## Calculated band gap and ionisation energy across films with (001) faces that contain oxygen

We compute the band gap and ionisation energy of 15 films with (001) faces that contain oxygen with PBE, using SIESTA 5.4.2, and collect the results in the table. The crystal structures stem from an earlier PBEsol relaxation.

```
crystal          crystal structure    film  band gap (eV)  ionisation energy (eV)
ZrHfO4(001)                   P2_1  15.6 Å            3.3                   4.303
LaScO3(001)                   Pnma  11.3 Å            3.7                   5.324
TiGeO4(001)                P-42_1m  17.6 Å            1.4                   5.373
SrZrO3(001)                   Pnma   8.6 Å            3.5                   5.438
La2CdSnO6(001)              P2_1/c   9.0 Å            2.0                   5.457
MnWO4(001)                    P2/c   5.0 Å            1.8                   5.647
SnSO(001)                    P2_13   8.6 Å            0.7                   5.883
WPbO4(001)                  I4_1/a   6.0 Å            2.6                   5.908
Al2Ga2GeO8(001)               C2/m  22.9 Å            1.5                   6.653
SiO2(001)                   rutile   8.1 Å            2.4                   6.712
GeO2(001)                   rutile   4.3 Å            0.5                   6.718
NaVO3(001)                    C2/c   8.3 Å            2.8                   6.730
ZrO2(001)                   P2_1/c   7.8 Å            3.8                   6.955
CaMoO4(001)                 I4_1/a  11.3 Å            3.2                   7.163
ZnSnO3(001)                   C2/m  15.1 Å            1.8                   7.534
```

We find no clear link between the ionisation energy and the band gap in this set. Splitting the table, we find a mean band gap of 1.1 eV for the 3 crystals that contain germanium and of 2.6 eV for all others.